For 11 aluminium-doped crystals that contain germanium, the distance to the site's neighbours, substitution energy and change in volume per atom were computed with PET-OMat-S, using UPET. The results are given in the table.

| crystal | crystal structure | defect | mean distance to neighbours (Å) | substitution energy (eV) | change in volume (%) |
|---|---|---|---|---|---|
| Si2GeC | R3m | Al-doped, cell of 28 atoms | 2.169 | -1.50 | 0.373 |
| Pd2Pt2Si3Ge | Pm | Al-doped, cell of 32 atoms | 2.651 | -0.99 | -0.432 |
| Pd6Si2Ge | P3 | Al-doped, cell of 27 atoms | 2.611 | -0.41 | 0.325 |
| Ti4Si3Ge | Fmmm | Al-doped, cell of 32 atoms | 2.758 | 0.04 | -0.415 |
| Ge3Sn2 | Cm | Al-doped, cell of 30 atoms | 2.585 | 0.17 | -0.025 |
| SiGe | wurtzite | Al-doped, cell of 36 atoms | 2.466 | 0.23 | 0.641 |
| SiGe4 | R-3m | Al-doped, cell of 30 atoms | 2.475 | 0.30 | 0.157 |
| Si7Ge4Sn | Cm | Al-doped, cell of 36 atoms | 2.447 | 0.40 | 0.483 |
| Si2Ge | Cm | Al-doped, cell of 24 atoms | 2.433 | 0.53 | 0.723 |
| Si3GeSn2N8 | C2 | Al-doped, cell of 28 atoms | 1.879 | 0.69 | 1.743 |
| SiGeO4 | I-4 | Al-doped, cell of 30 atoms | 1.760 | 1.96 | 0.884 |

Crystals with a larger change in volume per atom mostly have a smaller distance to the site's neighbours, though this is a tendency and not a strict rule. The trend does not hold for Al-doped SiGe and Al-doped Si2GeC. The change in volume per atom is 0.641 % for Al-doped SiGe and 0.373 % for Al-doped Si2GeC, while the distance to the site's neighbours is 2.466 Å and 2.169 Å respectively, so the distance to the site's neighbours of Al-doped SiGe is larger. Al-doped Si3GeSn2N8 has the largest change in volume per atom in the table (1.743 %), and Al-doped Pd2Pt2Si3Ge the smallest (-0.432 %).

Each defect is neutral, and its energy is taken relative to the pure elements with which atoms are exchanged.